### Calculated maximum gap near the Fermi level and maximum atomic spin moment for point defects in crystals that contain fluorine

Listed below are 9 point defects in crystals that contain fluorine together with their maximum gap near the Fermi level and maximum atomic spin moment, as obtained from calculations with LDA in CP2K 2026.2. The crystal structures had been relaxed with r2SCAN beforehand.

```
crystal   crystal structure                                     defect  max. gap near the Fermi level (eV)  max. spin moment of an atom (μB)
NaBiF4                 R-3m                 Zn-doped, cell of 24 atoms                                 4.6                             0.068
K2NaAlF6              Fm-3m                K vacancy, cell of 39 atoms                                 7.1                             0.044
PbF2                   Pnma  F vacancy (3-fold site), cell of 23 atoms                                 2.7                             0.524
NaIO2F2                Cmcm                 Hg-doped, cell of 24 atoms                                 2.1                             0.673
CaCrF4               I4/mcm                  O-doped, cell of 24 atoms                                 0.7                             3.975
AlF3                   R-3c                F vacancy, cell of 31 atoms                                 5.1                             0.539
MoBiF6                  R-3        Bi-on-Mo antisite, cell of 32 atoms                                 1.2                             2.858
AgHF2                  R-3m                H vacancy, cell of 31 atoms                                 1.1                             0.115
PbClF                P4/nmm                  S-doped, cell of 24 atoms                                 2.3                             0.843
```

Of all crystals listed, the K vacancy in K2NaAlF6 shows the largest maximum gap near the Fermi level (7.1 eV). At the other end of the range stands O-doped CaCrF4, with 0.7 eV. Crystals with a larger maximum atomic spin moment tend to have a smaller maximum gap near the Fermi level, although the relation is not strict. The trend does not hold for all pairs. The maximum atomic spin moment of S-doped PbClF is larger than that of the H vacancy in AgHF2 (0.843 μB against 0.115 μB), but its maximum gap near the Fermi level is larger (2.3 eV against 1.1 eV). Separating out the 3 crystals that contain sodium gives a mean maximum gap near the Fermi level of 4.6 eV for this subset and 2.2 eV for the others.